Young's modulus, formation energy and elastic constant C44 for a set of crystals of space group P3m1 that contain selenium

Values of Young's modulus, formation energy and elastic constant C44 were computed with PET-OMat-S in UPET for 7 crystals of space group P3m1 that contain selenium. They are listed below.

| crystal | Young's modulus (GPa) | formation energy (eV/atom) | C44 (GPa) |
|---|---|---|---|
| MgCd3Te2Se2 | 37 | -0.65 | 12.01 |
| MgZn3Te2Se2 | 51 | -0.67 | 15.44 |
| SiPb3Se | 25 | 0.01 | 7.18 |
| MgCdHgSe3 | 40 | -0.68 | 13.20 |
| Mg3Cu3SeS5 | 36 | -0.72 | 7.62 |
| MnCuSe2 | 21 | -0.29 | 2.66 |
| MgHg3Te2Se2 | 35 | -0.37 | 11.16 |

There is a tendency for the elastic constant C44 to be higher in crystals whose Young's modulus is higher. This does not hold for Mg3Cu3SeS5 and MgHg3Te2Se2: Mg3Cu3SeS5 has the higher Young's modulus of the two, 36 GPa compared with 35 GPa, while its elastic constant C44 of 7.62 GPa is lower than the 11.16 GPa of MgHg3Te2Se2. The Young's modulus ranges from 21 GPa for MnCuSe2 to 51 GPa for MgZn3Te2Se2.